The following table gives mean nearest-neighbour distance, electron affinity and band gap for 7 films with (100) faces that contain sulfur, as calculated by Quantum ESPRESSO at the PBE level.

```
crystal          crystal structure    film  mean nearest-neighbour distance (Å)  electron affinity (eV)  band gap (eV)
Cd3Se2S(100)                 I-4m2   4.3 Å                               2.5430                    3.88           1.89
Pb4TeS3(100)                  C2/m  14.2 Å                               2.8045                    4.08           1.34
Cd3Te2S(100)                 I-4m2   6.8 Å                               2.6837                    4.11           1.18
Pb6SeS5(100)                  C2/m   6.4 Å                               2.6886                    4.28           0.00
Cd3TeSeS(100)                 Imm2   4.4 Å                               2.5792                    3.78           1.60
CuBiSCl2(100)                 Cmcm   4.0 Å                               2.4677                    4.45           1.59
Zn5TeSe2S2(100)              I-4m2   4.0 Å                               2.3569                    3.41           1.78
```

Electron affinity and band gap tend to move in opposite directions across the table. The tendency does not hold for CuBiSCl2(100) compared with Cd3Te2S(100). Although CuBiSCl2(100) has the larger electron affinity (4.45 eV, against 4.11 eV for Cd3Te2S(100)), its band gap of 1.59 eV is larger than the 1.18 eV of Cd3Te2S(100).